Table of outward shift of the neighbours, defect formation energy and maximum shift of a host atom for strontium vacancies

The table lists the outward shift of the neighbours, defect formation energy and maximum shift of a host atom of 14 strontium vacancies. All values were calculated with PBEsol in the unnamed plane-wave code.

| crystal | crystal structure | defect | mean outward shift of neighbours (Å) | defect formation energy (eV) | max. shift of a host atom (Å) |
|---|---|---|---|---|---|
| SrZn2Sb2 | P-3m1 | Sr vacancy, cell of 29 atoms | -0.11 | 3.3 | 0.110 |
| Sr3P2 | P-3m1 | Sr vacancy (12-fold site), cell of 29 atoms | -0.10 | 0.9 | 0.426 |
| Sr2Cd5Pt5 | Amm2 | Sr vacancy, cell of 35 atoms | -0.08 | 2.7 | 0.731 |
| Sr2LiGe3 | Pnnm | Sr vacancy (11-fold site), cell of 47 atoms | -0.07 | 2.8 | 0.160 |
| Ba2SrSi6 | P-1 | Sr vacancy, cell of 35 atoms | -0.02 | 2.8 | 0.084 |
| SrFe2As2 | I4/mmm | Sr vacancy, cell of 24 atoms | 0.00 | 3.1 | 0.080 |
| Sr2Ca2Sb2O | Imm2 | Sr vacancy (10-fold site), cell of 34 atoms | 0.02 | 4.0 | 0.143 |
| Sr3NbAl2O9 | P-3m1 | Sr vacancy (site 2 of 2), cell of 44 atoms | 0.06 | 8.9 | 0.086 |
| SrCaTi2O6 | I-42m | Sr vacancy, cell of 39 atoms | 0.06 | 9.2 | 0.110 |
| Sr3Fe2CuO6 | P4/mmm | Sr vacancy (site 2 of 2), cell of 47 atoms | 0.10 | 5.7 | 0.189 |
| Sr2ZrTiO6 | I4/m | Sr vacancy, cell of 39 atoms | 0.12 | 8.8 | 0.241 |
| SrCu2O3 | Cmmm | Sr vacancy, cell of 35 atoms | 0.14 | 6.0 | 0.219 |
| Sr2LaRuO6 | R-3 | Sr vacancy, cell of 29 atoms | 0.19 | 6.5 | 0.248 |
| Sr3GeO5 | P-43m | Sr vacancy, cell of 35 atoms | 0.25 | 7.6 | 0.295 |

At one end of the outward shift of the neighbours column stands the Sr vacancy in Sr3GeO5 with 0.25 Å. At the other end stands the Sr vacancy in SrZn2Sb2 with -0.11 Å. The outward shift of the neighbours mostly follows the defect formation energy. A higher defect formation energy usually comes with a larger outward shift of the neighbours. Not every crystal fits. The Sr vacancy in SrCaTi2O6 has the higher defect formation energy (9.2 eV, against 6.5 eV for the Sr vacancy in Sr2LaRuO6) but the smaller outward shift of the neighbours (0.06 Å, against 0.19 Å). Likewise, the Sr vacancy in Sr3NbAl2O9 has a higher defect formation energy than the Sr vacancy in SrCu2O3 (8.9 eV against 6.0 eV), while its outward shift of the neighbours is smaller (0.06 Å against 0.14 Å). Taken as a group, the 8 crystals that contain oxygen have a mean outward shift of the neighbours of 0.12 Å. The remaining crystals have a mean of -0.06 Å.

The defects carry no charge. Atoms removed or added are exchanged with the pure elements.